**Computed change in volume per atom and distance to the site's neighbours for point defects in crystals that contain hafnium**

Using UPET, PET-MAD-S 1.6+D3(BJ) calculations were carried out for 8 point defects in crystals that contain hafnium. The table holds their calculated change in volume per atom and distance to the site's neighbours.

| crystal | crystal structure | defect | change in volume (%) | mean distance to neighbours (Å) |
|---|---|---|---|---|
| HfSnS4 | P3m1 | Sc-doped, cell of 24 atoms | -1.0 | 2.56 |
| ZrHfSeS3 | P3m1 | Cl-doped, cell of 24 atoms | -0.9 | 2.68 |
| HfS2 | CdI2 type | 8.33% N, +3% biaxial strain in the (0001) plane | -2.1 | 2.07 |
| HfSe2 | CdI2 type | 11.1% In | 0.4 | 2.74 |
| Hf3SeS5 | P3m1 | 5% Bi | 1.6 | 3.03 |
| HfSeS | P-3m1 | Zr-doped, cell of 24 atoms | 0.3 | 2.67 |
| HfSn3SeS7 | Pm | Al-doped, cell of 24 atoms | -2.4 | 2.47 |
| Hf2PtSnS8 | P2/m | 6.25% As | -1.5 | 2.66 |

Of all entries, Hf3SeS5 with 5% Bi gave the largest distance to the site's neighbours (3.03 Å) and HfS2 with 8.33% N the smallest (2.07 Å). Where the distance to the site's neighbours was larger, the change in volume per atom was usually larger too.

Cl-doped ZrHfSeS3 (distance to the site's neighbours 2.68 Å, change in volume per atom -0.9 %) and Zr-doped HfSeS (distance to the site's neighbours 2.67 Å, change in volume per atom 0.3 %) did not fit: the crystal with the larger distance to the site's neighbours had the smaller change in volume per atom. For the 5 entries that contain selenium, the mean distance to the site's neighbours came to 2.72 Å. For the others it came to 2.43 Å.